The table lists 10 point defects in crystals that contain sulfur together with their maximum shift of a host atom, outward shift of the neighbours and defect formation energy, as calculated with r2SCAN in the unnamed code.

\begin{tabular}{lrrrrr}
\hline
crystal & crystal structure & defect & max. shift of a host atom (Å) & mean outward shift of neighbours (Å) & defect formation energy (eV) \\
\hline
Cd6Se5S & R3 & S-on-Se antisite (site 2 of 3), cell of 24 atoms & 0.09 & -0.1 & -0.084 \\
Pb3SeS2 & C2/m & S vacancy (site 1 of 3), cell of 35 atoms & 0.12 & -0.1 & 2.625 \\
TaTeS & F-43m & S vacancy, cell of 23 atoms & 0.14 & -0.1 & 3.735 \\
ZnCuS2 & P3m1 & Cu-on-Zn antisite, +2\% biaxial strain in the (0001) plane, cell of 36 atoms & 0.08 & -0.1 & 1.497 \\
Na2Cu4S3 & C2/m & Cu-on-Na antisite (13-fold site), cell of 36 atoms & 0.17 & 0.0 & 2.399 \\
Cu3PS4 & Pmn2\_1 & Cu vacancy (site 2 of 2), cell of 31 atoms & 0.11 & 0.0 & 0.508 \\
CrCuS2 & R3m & Cu vacancy, cell of 27 atoms & 0.11 & 0.0 & 0.344 \\
LaS & rock salt & La vacancy, cell of 31 atoms & 0.02 & 0.0 & -2.428 \\
Li3PS4 & I-42m & P-on-S antisite, cell of 32 atoms & 0.15 & 0.0 & 2.650 \\
Ba2CuHgS4 & P4/mmm & Cu vacancy, cell of 31 atoms & 0.09 & 0.1 & 0.914 \\
\hline
\end{tabular}

None of the other crystals reaches the maximum shift of a host atom of the Cu-on-Na antisite in Na2Cu4S3, which is 0.17 Å, and none goes below that of the La vacancy in LaS, which is 0.02 Å. On the whole, the maximum shift of a host atom follows the defect formation energy upward, although some crystals may not fit the trend. The trend does not hold for the Cu-on-Zn antisite in ZnCuS2 compared with the Cu vacancy in CrCuS2. With 1.497 eV against 0.344 eV, the Cu-on-Zn antisite in ZnCuS2 has the higher defect formation energy, but its maximum shift of a host atom of 0.08 Å is smaller than that of the Cu vacancy in CrCuS2, which is 0.11 Å. A further exception is the S vacancy in TaTeS compared with the Cu-on-Na antisite in Na2Cu4S3. Although the defect formation energy of the S vacancy in TaTeS is higher (3.735 eV versus 2.399 eV), its maximum shift of a host atom is smaller (0.14 Å versus 0.17 Å). For these defects, which are neutral, the energies assume atoms are exchanged with the pure elements.